**Calculated band gaps for crystals of four elements**

Calculated values of band gaps are given for 8 crystals of four elements. The calculations used HSE06 in the unnamed code. Each structure had first been relaxed with PBE. The mean atomic mass column follows directly from each formula and was not calculated.

\begin{tabular}{lrrr}
\hline
crystal & structure & band gap (eV) & mean atomic mass (u) \\
\hline
Cs2TlPb3I9 & P-3m1 & 2.0 & 148.9 \\
Mg2Zn3Te3Se2 & R3m & 1.6 & 78.5 \\
Mg4SiSn3As8 & P3m1 & 0.0 & 67.6 \\
Al2Ga2SbAs3 & R3m & 0.5 & 67.5 \\
ScNbPb2O6 & Amm2 & 3.9 & 64.8 \\
RbLiTa2O6 & R32 & 3.7 & 55.0 \\
Ca2TiRuO6 & I4/m & 0.0 & 32.5 \\
MgTi2GeO6 & R3 & 2.7 & 28.9 \\
\hline
\end{tabular}

No clear link between the band gap and the mean atomic mass appears in these data. Calculations of this kind do not show whether all of these crystals can be made, and some exist only on paper.